We calculated the net spin moments per atom for 16 crystals that contain oxygen, using rVV10 in VASP 6.6.1, and collected the results in the table that follows. The crystal structures were relaxed beforehand with PBE, and these calculations start from those structures. Unlike the other columns, the mean atomic mass follows from the formula alone.

```
crystal    structure  net moment per atom (μB)  mean atomic mass (u)
TiNbPb2O6     P4/mmm                      0.01                 65.12
MnPtO4          Cmmm                      0.51                 52.34
SrCeNiO4        I4mm                      0.16                 50.06
HfV2WO8           P2                      0.33                 49.35
Sr2ZrRuO6       I4/m                      0.20                 46.35
GaInCuO4         R3m                      0.15                 44.58
GaInFeO4         R3m                      0.59                 43.48
Sr2Co2O5      P4/mmm                      0.56                 41.46
Sr2Ni2O5      P4/mmm                      0.33                 41.40
Sr2Fe2O5      P4/mmm                      0.78                 40.77
ZnCuO2          P3m1                      0.00                 40.23
HfTiV2O8          P2                      0.17                 38.02
MnMoO4          Cmmm                      0.65                 35.81
TiRuO4          Cmmm                      0.23                 35.49
ZrTi2RuO8       Immm                      0.17                 34.67
TiMnO4          Cmmm                      0.50                 27.80
```

If you run down the column, Sr2Fe2O5 has the largest net spin moment per atom at 0.78 μB, and ZnCuO2 has the smallest at 0.00 μB. In this table the mean atomic mass and the net spin moment per atom don't show any clear relation to each other.

Of the crystals here, 3 contain manganese. Their mean net spin moment per atom is 0.55 μB, against 0.28 μB for the others. With mean atomic masses of 41.40 u and 40.77 u, Sr2Ni2O5 and Sr2Fe2O5 are practically level, while their net spin moments per atom, 0.33 μB and 0.78 μB, differ clearly. Calculations like these can't show whether every one of these crystals can be made, and some are known only on paper.